## Table of density, volume per atom, formation energy and band gap for crystals of space group Fmm2 that contain selenium

Below are the density, volume per atom, formation energy and band gap of 11 crystals of space group Fmm2 that contain selenium. They were calculated with PBEsol. The program was VASP 6.6.1.

| crystal | density (g/cm³) | volume per atom (Å³) | formation energy (eV/atom) | band gap (eV) |
|---|---|---|---|---|
| Mg2Pb2Te3Se | 5.1 | 37.4 | −0.498 | 0.66 |
| Ga2In2Te3Se | 6.2 | 27.6 | −0.307 | 0.00 |
| Cs2Pt3Se2S2 | 7.2 | 27.5 | −0.732 | 1.35 |
| Al4P2TeSe | 3.8 | 20.8 | −0.143 | 0.00 |
| Mg2Zn2Te3Se | 4.6 | 28.9 | −0.666 | 1.44 |
| ZnIn2Te2Se2 | 5.6 | 29.9 | −0.427 | 0.36 |
| Pb8Te7Se | 8.2 | 33.2 | −0.351 | 0.00 |
| MgZn3Se2S2 | 4.2 | 21.6 | −0.866 | 1.78 |
| Pb4TeSeS2 | 7.5 | 30.6 | −0.315 | 0.00 |
| Ga2In2TeSe3 | 5.9 | 25.7 | −0.407 | 0.00 |
| In2Ag2TeSe3 | 5.9 | 28.6 | −0.319 | 0.00 |

The table shows a tendency. The band gap mostly falls as the formation energy grows. Compare Mg2Zn2Te3Se with Cs2Pt3Se2S2. The formation energy is higher for Mg2Zn2Te3Se (−0.666 eV/atom against −0.732 eV/atom). The band gap is larger for Mg2Zn2Te3Se (1.44 eV against 1.35 eV). This runs against the tendency.